Table of crystals of space group P6_3/mmc with their band gap, elastic constant C12 and elastic constant C33

The table below lists the band gap, elastic constant C12 and elastic constant C33 of 7 crystals of space group P6_3/mmc, all calculated with rev-vdW-DF2 in VASP 6.6.1.

```
crystal,band gap (eV),C12 (GPa),C33 (GPa)
TiTe2,0.0,27.0,43.0
WS2,1.0,53.7,52.3
MoS2,0.8,55.9,52.9
WSe2,0.9,38.1,50.0
WTe2,0.8,25.9,46.9
GaP,0.5,97.3,16.0
GaSe,0.7,23.1,34.1
```

There is a general tendency for the elastic constant C33 to be higher where the band gap is larger, with some exceptions. One exception is WSe2 compared with MoS2: the band gap of WSe2 is larger (0.9 eV against 0.8 eV), but its elastic constant C33 is lower, at 50.0 GPa against 52.9 GPa. The series WS2 1.0 eV, WSe2 0.9 eV, WTe2 0.8 eV swaps one element for the next one down its group, and each swap lowers the band gap.